For 14 films with (110) faces, we calculated the density of states near the Fermi level and work function. The calculations used r2SCAN and were carried out in GPAW 26.7.0. The atomic positions and cells come from an earlier relaxation with PBEsol.

```
crystal,crystal structure,film,DOS within 0.2 eV of the Fermi level (states/eV per atom),work function (eV)
NbC(110),–,"13 Å, Nb at the surface",0.41,3.812
ScTaGe4(110),F222,4.4 Å,0.54,3.870
Hf2Pd(110),I4/mmm,9.2 Å,0.71,3.984
Ti4CuAg(110),P4/mmm,8.2 Å,1.34,3.997
Ga4Pt(110),Ccce,10.1 Å,0.32,4.179
HfW(110),CsCl type,9.3 Å,1.36,4.509
AlCu(110),P4/mmm,4.0 Å,0.33,4.538
TaAlCo2(110),P4/mmm,5.9 Å,0.74,4.551
AlPt(110),P2_13,6.9 Å,0.43,4.616
W(110),bcc,4.5 Å,0.89,4.641
Mo(110),bcc,8.9 Å,0.86,4.649
TaAlRu2(110),P4/mmm,8.7 Å,0.52,4.715
AlCo(110),–,"8 Å, Al at the surface",0.59,4.922
Au(110),bcc,4.6 Å,0.30,5.370
```

HfW(110) has the highest density of states near the Fermi level in the table. The lowest belongs to Au(110). The density of states near the Fermi level and the work function do not follow each other in any obvious way.